# Results for sulfur-doped crystals: density of states near the Fermi level and substitution energy

For 14 sulfur-doped crystals, the density of states near the Fermi level and substitution energy were calculated with PBE using VASP 6.6.1. The results are tabulated below.

| crystal | crystal structure | defect | DOS within 0.4 eV of the Fermi level (states/eV per atom) | substitution energy (eV) |
|---|---|---|---|---|
| HfN | NiAs type | S-doped, −3% biaxial strain in the (0001) plane, cell of 36 atoms | 0.297 | 3.5 |
| W2C | P-31m | S-doped, cell of 27 atoms | 0.527 | 2.7 |
| MoN | P6_3mc | S-doped, cell of 32 atoms | 0.433 | 1.7 |
| Si6GeC5 | Cm | S-doped, cell of 36 atoms | 0.146 | 1.2 |
| Ti3NbAl2C2 | P3m1 | S-doped, cell of 32 atoms | 0.406 | 0.8 |
| ZrZnP | P-62m | S-doped, cell of 27 atoms | 0.588 | 0.7 |
| MoP | WC type | S-doped, cell of 36 atoms | 0.394 | 0.6 |
| Pd3PtTe4Se4 | P3m1 | S-doped, cell of 36 atoms | 0.410 | 0.3 |
| Mo4BP2C | P-3m1 | S-doped, cell of 32 atoms | 0.649 | 0.2 |
| PdSe2 | Pa-3 | S-doped, cell of 24 atoms | 0.575 | 0.2 |
| SiSn | Pmma | S-doped, cell of 32 atoms | 0.151 | −0.8 |
| Sc2PBr3 | P4/mmm | S-doped, cell of 24 atoms | 0.280 | −1.8 |
| TiAlC2 | R-3m | S-doped, cell of 28 atoms | 0.353 | −2.1 |
| Ca2InN | Cmcm | S-doped, cell of 32 atoms | 0.257 | −2.1 |

Comparing the substitution energy with the density of states near the Fermi level gave no clear pattern for this set.

Energies of the neutral defects were referenced to the pure elements, with which atoms were exchanged.